### Computed minimum direct gaps for a set of crystals that contain sulfur

The table lists the minimum direct gaps of 11 crystals that contain sulfur, calculated with PBE+D3(BJ) in CP2K 2026.2. Before the calculations reported here, each structure was relaxed using PBEsol. The mean atomic mass is fixed by the formula and does not depend on the calculations.

| crystal | minimum direct gap (eV) | mean atomic mass (u) |
|---|---|---|
| CdZnS2 (R3m) | 1.4 | 60.48 |
| CdHgS2 (P3m1) | 0.2 | 94.28 |
| ZnS (R3m) | 2.2 | 48.72 |
| Li2GePbS4 (I-4) | 1.7 | 52.74 |
| AgBi2S3Br (P2_1/m) | 1.3 | 100.27 |
| Lu2MgS4 (spinel) | 1.7 | 71.78 |
| In2S3 (R-3c) | 0.7 | 65.16 |
| NaLaS2 (R-3m) | 2.9 | 56.51 |
| Cs2CdS2O6 (R-3m) | 3.5 | 48.94 |
| MgPb2SeS2 (Imm2) | 1.1 | 96.97 |
| CdPbS2 (R-3m) | 1.1 | 95.93 |

A higher mean atomic mass mostly goes with a smaller minimum direct gap in these crystals. An exception is AgBi2S3Br: its mean atomic mass is higher than that of CdHgS2 (100.27 u against 94.28 u), yet its minimum direct gap is larger (1.3 eV against 0.2 eV). Extremes of minimum direct gap: maximum 3.5 eV (Cs2CdS2O6), minimum 0.2 eV (CdHgS2).